**Calculated band gaps of crystals that contain oxygen**

The band gaps of 15 crystals that contain oxygen were obtained from LDA calculations performed with FLEUR and are collected in the table. The geometries used were obtained from a preceding relaxation with PBEsol. Unlike the other quantities, the mean atomic mass follows from the composition alone and was not obtained from the calculations.

```
crystal	structure	mean atomic mass (u)	band gap (eV)
CuAuO4	Amm2	54	0.000
Ca3SnO	Pm-3m	51	0.000
Sr2NbSnO6	I4/m	48	0.000
Fe7O8	R-3m	35	0.000
LiVSO	P3m1	26	0.000
WO3	P4/nmm	58	0.508
MgZnO2	I-42d	30	1.973
Li8PbO6	R-3	24	2.522
HfTiO4	P2_12_12	48	2.668
BaSrZrHfO6	Pmmm	59	3.345
ZrHf2O6	Immm	60	3.438
Zr3HfO8	P-4m2	48	4.035
ZrHf3O8	P-4m2	63	4.247
LiAlO2	R-3m	16	6.369
BPO4	I-4	18	7.194
```

From the values obtained, no clear connection between the mean atomic mass and the band gap is found.